The table below lists the outward shift of the neighbours, maximum shift of a host atom and defect formation energy of 9 point defects in crystals that contain tantalum. All values were calculated with MACE-MPA-0 in MACE 0.3.16.

| crystal | crystal structure | defect | mean outward shift of neighbours (Å) | max. shift of a host atom (Å) | defect formation energy (eV) |
|---|---|---|---|---|---|
| Sr2CaTa3O9 | P4/mmm | O vacancy (site 1 of 4), cell of 29 atoms | -0.350 | 0.3 | 5.17 |
| TaNb2AlW4 | P4/mmm | W-on-Al antisite, cell of 32 atoms | -0.045 | 0.0 | -0.82 |
| TiTaAl4 | Imma | Ti-on-Ta antisite, cell of 24 atoms | -0.006 | 0.0 | -0.62 |
| Ta3Si4Ge2 | C2 | Ge-on-Si antisite (next to 2 Ge, 7 Si and 5 Ta), cell of 27 atoms | 0.012 | 0.0 | 0.44 |
| TaNb2N3 | P-6m2 | Ta vacancy, cell of 23 atoms | 0.058 | 0.1 | 2.44 |
| LiTa2AgO6 | R3 | Ag-on-Li antisite, cell of 40 atoms | 0.120 | 0.2 | 3.70 |
| LaYTa2O8 | P2 | Y-on-Ta antisite (site 1 of 2), cell of 24 atoms | 0.205 | 0.3 | 3.46 |
| YTaO4 | P2/c | Y-on-Ta antisite, cell of 24 atoms | 0.208 | 0.4 | 3.81 |
| Ba4Ta2O9 | P6_3/m | Ba vacancy (site 2 of 3), cell of 29 atoms | 0.221 | 0.4 | 6.62 |

Of all the crystals in the table, the Ba vacancy in Ba4Ta2O9 had the highest defect formation energy (6.62 eV), and the W-on-Al antisite in TaNb2AlW4 had the lowest defect formation energy (-0.82 eV). Crystals with a larger maximum shift of a host atom tended to have a higher defect formation energy as well. An exception to this was the Y-on-Ta antisite in LaYTa2O8: its maximum shift of a host atom (0.3 Å) was larger than that of the Ag-on-Li antisite in LiTa2AgO6 (0.2 Å), but its defect formation energy (3.46 eV) was lower than that of the Ag-on-Li antisite in LiTa2AgO6 (3.70 eV).